# Single layers: electron affinity, mean nearest-neighbour distance and in-plane Young's modulus

Below are the electron affinity, mean nearest-neighbour distance and in-plane Young's modulus of 7 single layers, each calculated with PBE+D3 using GPAW.

```
crystal  electron affinity (eV)  mean nearest-neighbour distance (Å)  in-plane Young's modulus (N/m)
AlBN2                      1.97                               1.5396                           148.3
GaS                        3.84                               2.3631                            78.0
GaSe                       3.92                               2.4726                            67.4
AlBSb2                     4.22                               2.2634                            56.2
GaTe                       3.82                               2.5710                            55.4
SnI2                       3.83                               3.2063                            15.9
PbI2                       3.83                               3.2591                            14.0
```

Of all entries, AlBSb2 shows the largest electron affinity, 4.22 eV. At the other end is AlBN2, with 1.97 eV. In this table, the electron affinity and the mean nearest-neighbour distance show no clear relation. GaS and SnI2 have nearly the same electron affinity (3.84 eV and 3.83 eV), but clearly different mean nearest-neighbour distances: 2.3631 Å and 3.2063 Å.